For 6 crystals of space group Pnma, the volume per atom, density and density of states at the Fermi level given below were calculated with PBEsol using Quantum ESPRESSO 7.5.

| crystal | volume per atom (Å³) | density (g/cm³) | DOS at the Fermi level (states/eV per atom) |
|---|---|---|---|
| TiSi | 14.5 | 4.351 | 0.3 |
| MnB | 8.1 | 6.747 | 0.6 |
| FeB | 7.7 | 7.171 | 0.8 |
| PdSi | 14.6 | 7.672 | 0.2 |
| CoB | 7.5 | 7.707 | 0.1 |
| PtSi | 14.9 | 12.463 | 0.2 |

Where the density of states at the Fermi level is higher, the density is usually lower. FeB has a higher density of states at the Fermi level than TiSi (0.8 states/eV per atom against 0.3 states/eV per atom), yet its density is higher, at 7.171 g/cm³ against 4.351 g/cm³. Of the entries, 3 contain boron. Their density of states at the Fermi level averages 0.5 states/eV per atom, against 0.2 states/eV per atom for the others. The density of states at the Fermi level ranges from 0.1 states/eV per atom for CoB to 0.8 states/eV per atom for FeB.